Calculated maximum shift of a host atom, density of states near the Fermi level and outward shift of the neighbours for point defects in crystals that contain tantalum

The table below lists the maximum shift of a host atom, density of states near the Fermi level and outward shift of the neighbours of 15 point defects in crystals that contain tantalum, all calculated with PBEsol in VASP.

```
crystal      crystal structure                                                defect  max. shift of a host atom (Å)  DOS within 0.4 eV of the Fermi level (states/eV per atom)  mean outward shift of neighbours (Å)
Hf4TaC5                   I4/m   C vacancy (next to 5 Hf and 1 Ta), cell of 29 atoms                           0.12                                                       0.18                                  0.08
BaTaO3        cubic perovskite                          Ba vacancy, cell of 34 atoms                           0.05                                                       0.21                                  0.05
TaW3                     Fm-3m                    W-on-Ta antisite, cell of 32 atoms                           0.02                                                       0.39                                 -0.02
TaMo3                     R-3m                   Ta-on-Mo antisite, cell of 32 atoms                           0.04                                                       0.52                                  0.02
TaNb5As6                 P-6m2            Nb vacancy (site 2 of 3), cell of 35 atoms                           0.06                                                       0.54                                 -0.06
TaAl10Cu                   R-3  Al vacancy (next to 9 Al and 3 Cu), cell of 35 atoms                           0.16                                                       0.40                                 -0.02
TiTaSi2                  P-6m2                          Ta vacancy, cell of 35 atoms                           0.15                                                       0.54                                 -0.10
TiTa2NbAl12               Pmmm                   Al-on-Ta antisite, cell of 32 atoms                           0.05                                                       0.30                                  0.02
Ti2TaNbAl12               Pmmm     Ta-on-Al antisite (site 1 of 6), cell of 32 atoms                           0.07                                                       0.33                                  0.02
Ba2TiTaO6               P4/mmm   O vacancy (next to 1 Ta and 1 Ti), cell of 29 atoms                           0.04                                                       0.29                                  0.04
TaNbW2                    Pmmm                          Nb vacancy, cell of 31 atoms                           0.10                                                       0.72                                 -0.07
TaAs                   WC type                          As vacancy, cell of 35 atoms                           0.07                                                       0.27                                 -0.03
Hf3Ti4TaSi8                 Pm     Hf-on-Ti antisite (site 3 of 4), cell of 32 atoms                           0.05                                                       0.38                                  0.04
TaNbC                     P3m1                           C vacancy, cell of 26 atoms                           0.05                                                       0.50                                  0.04
TaMoN2                   P-3m1                   Ta-on-Mo antisite, cell of 36 atoms                           0.03                                                       0.36                                  0.00
```

As a rule, though not a strict one, the crystals with a larger outward shift of the neighbours are those with a lower density of states near the Fermi level. The tendency does not always hold. For the C vacancy in TaNbC the outward shift of the neighbours is 0.04 Å, for the As vacancy in TaAs it is -0.03 Å. The density of states near the Fermi level of the C vacancy in TaNbC is 0.50 states/eV per atom, which is higher than the 0.27 states/eV per atom of the As vacancy in TaAs. The outward shift of the neighbours spans from -0.10 Å for the Ta vacancy in TiTaSi2 up to 0.08 Å for the C vacancy in Hf4TaC5.